**Mean nearest-neighbour distance, bulk modulus and elastic constant C33 of crystals of space group P4/mmm**

The values in this table are mean nearest-neighbour distance, bulk modulus and elastic constant C33 for 9 crystals of space group P4/mmm, calculated in SevenNet 0.13.0 at the SevenNet-0 level. The mean atomic mass is listed for reference. It is fixed by the formula rather than computed.

```
crystal    mean nearest-neighbour distance (Å)  bulk modulus (GPa)  C33 (GPa)  mean atomic mass (u)
YPbPS                                     2.90                71.1        148                  89.8
CaCuSe2                                   2.60                49.5         57                  65.4
TiCrPb2O6                                 2.12               152.2        193                  61.0
Ba2TiTaO6                                 2.19               154.0        234                  59.9
Sr2ScBiO6                                 2.23               116.1        237                  52.5
KNaTa2O6                                  2.16               189.2        410                  52.0
Ba2LiGaO4                                 2.13                74.8        115                  51.9
ZrHfGe2O6                                 2.22               169.0        326                  51.1
Sc2AlGaN4                                 2.15               218.0        382                  30.3
```

Of all the entries, Sc2AlGaN4 comes out with the highest bulk modulus (218.0 GPa) and CaCuSe2 with the lowest (49.5 GPa). If you compare bulk moduli and elastic constants C33, the crystals with the higher bulk moduli mostly also have the higher elastic constants C33. An example that does not fit is TiCrPb2O6 against Sr2ScBiO6: 152.2 GPa against 116.1 GPa in bulk modulus, but 193 GPa against 237 GPa in elastic constant C33, so the elastic constant C33 of TiCrPb2O6 is lower.